In this table, 12 point defects in crystals that contain oxygen appear with their maximum atomic spin moment, gap between filled and empty levels and change in volume per atom. None of the numbers were measured. All were calculated with r2SCAN in the unnamed code.

```
crystal    crystal structure                      defect  max. spin moment of an atom (μB)  gap between filled and empty levels (eV)  change in volume (%)
BaCaW2O8                 I-4   Y-doped, cell of 48 atoms                               0.1                                     0.000                  -1.2
YTaO4                   C2/c  Mg-doped, cell of 24 atoms                               0.2                                     0.000                  -1.8
SrMoO4                I4_1/a   K-doped, cell of 48 atoms                               0.1                                     0.000                   1.0
Mg2HfGeO6                 R3  Ga-doped, cell of 40 atoms                               0.1                                     0.000                  -1.3
Sr3V2O8                 R-3m  Lu-doped, cell of 26 atoms                               0.7                                     0.000                  -2.4
Mg2SiO4                P-3m1  Ga-doped, cell of 42 atoms                               0.2                                     0.065                   1.2
ScGaO3                    Cm  Hg-doped, cell of 30 atoms                               0.2                                     0.286                   2.7
CaVO2                   C2/m  Ti-doped, cell of 32 atoms                               2.3                                     0.450                   0.2
CaAl2O4               P2_1/m  Hg-doped, cell of 56 atoms                               0.3                                     0.823                   3.2
CaMo2PbO8                I-4                    3.12% Cl                               0.4                                     0.988                   2.5
GeO2                  P3_121  Fe-doped, cell of 27 atoms                               3.1                                     1.014                   1.5
Na2NiO2                 Immm  Cu-doped, cell of 35 atoms                               0.6                                     1.025                   0.9
```

A larger maximum atomic spin moment usually goes with a larger gap between filled and empty levels in this table, with some exceptions. Not every pair follows this. Lu-doped Sr3V2O8 has a larger maximum atomic spin moment than Hg-doped ScGaO3, 0.7 μB against 0.2 μB, yet its gap between filled and empty levels is smaller: 0.000 eV against 0.286 eV.